The table lists the gap between filled and empty levels and maximum atomic spin moment of 14 point defects in crystals that contain selenium, calculated with HSE06 in VASP 6.6.1. r2SCAN+D3(BJ) provides the relaxed crystal structures that these calculations start from.

| crystal | crystal structure | defect | gap between filled and empty levels (eV) | max. spin moment of an atom (μB) |
|---|---|---|---|---|
| Hf2SeS3 | P3m1 | Se vacancy, cell of 23 atoms | 0.334 | 0.00 |
| Sn4SeS7 | Cm | 7.14% As | 0.000 | 0.28 |
| MoSe2 | P6_3/mmc | Sb-doped, cell of 24 atoms | 0.000 | 0.29 |
| Sb2Se3 | Pnma | Ti-doped, cell of 40 atoms | 1.272 | 0.89 |
| In2SeS | P6_3mc | N-doped, cell of 32 atoms | 0.601 | 0.51 |
| WMo3Se2S6 | Pmm2 | Bi-doped, cell of 24 atoms | 0.000 | 0.22 |
| W2Mo2TeSe7 | Cm | Bi-doped, cell of 48 atoms | 0.488 | 0.27 |
| TiSnSeS3 | P3m1 | Ti-on-Sn antisite (next to 6 S), cell of 36 atoms | 0.093 | 0.00 |
| WSeS | P6_3mc | Cl-doped, cell of 24 atoms | 0.000 | 0.31 |
| W5Te4Se2S4 | Cm | 10% Sb | 0.307 | 0.35 |
| Sn2SeS3 | Cm | 8.33% As | 0.000 | 0.26 |
| CdPSe3 | R-3 | 12.5% S | 0.906 | 0.17 |
| ScAlSe3 | P3m1 | Sn-doped, cell of 35 atoms | 0.735 | 0.18 |
| Bi2TeSe2 | R-3m | Bi-on-Se antisite, cell of 35 atoms | 0.157 | 0.13 |

On average, the gap between filled and empty levels is 0.167 eV for the 8 crystals that contain sulfur and 0.593 eV for the rest. In this table, the maximum atomic spin moment and the gap between filled and empty levels show no clear relation.